Calculated change in volume per atom, density of states near the Fermi level and distance to the site's neighbours for 11 point defects in crystals that contain gold are tabulated here. Method: r2SCAN, program: unnamed code.

| crystal | crystal structure | defect | change in volume (%) | DOS within 0.4 eV of the Fermi level (states/eV per atom) | mean distance to neighbours (Å) |
|---|---|---|---|---|---|
| LaAu | Cmcm | Ag-doped, −0.5% biaxial strain in the (001) plane, cell of 24 atoms | 0.24 | 0.74 | 3.19 |
| RbIn2Au4 | I4/mcm | Sr-doped, cell of 28 atoms | -0.99 | 0.33 | 3.33 |
| Nb3Au2 | I4/mmm | Mo-doped, cell of 25 atoms | -0.67 | 0.60 | 3.01 |
| ZnGaAu | P-62m | In-doped, cell of 27 atoms | 2.43 | 0.30 | 2.80 |
| TiAu | P4/nmm | 6.25% Ag | -0.03 | 0.53 | 2.99 |
| Ti3Au | Pm-3n | Cd-doped, cell of 64 atoms | 0.41 | 0.98 | 2.89 |
| In4Co7Au | P2/m | Al-doped, cell of 24 atoms | -0.84 | 0.68 | 2.74 |
| CuAgAu3Sn3 | Pm | 8.33% Cd | 0.61 | 0.37 | 2.87 |
| Cu5AuSn2 | Amm2 | 12.5% Pb | 1.03 | 0.26 | 2.89 |
| NaAu2 | cubic Laves | Cd-doped, cell of 24 atoms | -0.52 | 0.24 | 3.28 |
| Cu3Au | Cu3Au type | Pt-doped, cell of 32 atoms | -0.68 | 0.27 | 2.61 |

The change in volume per atom and the distance to the site's neighbours show no clear relation in this table. The change in volume per atom is largest for In-doped ZnGaAu and smallest for Sr-doped RbIn2Au4, at 2.43 % and -0.99 %.